Crystals that contain barium: calculated Grüneisen parameter, elastic constant C12, formation energy and Debye temperature

Listed here are 6 crystals that contain barium together with their Grüneisen parameter, elastic constant C12, formation energy and Debye temperature, as calculated in VASP at the r2SCAN level.

\begin{tabular}{lrrrr}
\hline
crystal & Grüneisen parameter at 300 K & C12 (GPa) & formation energy (eV/atom) & elastic Debye temperature (K) \\
\hline
Ba2HfTiO6 (Fm-3m) & 1.81 & 103.8 & -3.6015 & 543 \\
Ba2ZrTiO6 (Fm-3m) & 1.90 & 99.7 & -3.5553 & 576 \\
Ba2TiNbO6 (Fm-3m) & 1.76 & 108.1 & -3.3334 & 571 \\
Ba2NbAlO6 (Fm-3m) & 1.77 & 127.8 & -3.2836 & 575 \\
Ba2TiSnO6 (Fm-3m) & 1.75 & 103.3 & -2.9569 & 563 \\
BaSi2 (P4\_332) & 1.31 & 38.6 & -0.4324 & 340 \\
\hline
\end{tabular}

There is a broad tendency for the formation energy to fall as the Grüneisen parameter rises, with some exceptions. Ba2ZrTiO6 does not follow this pattern: its Grüneisen parameter is larger than that of Ba2HfTiO6 (1.90 against 1.81), yet its formation energy is higher (−3.5553 eV/atom against −3.6015 eV/atom).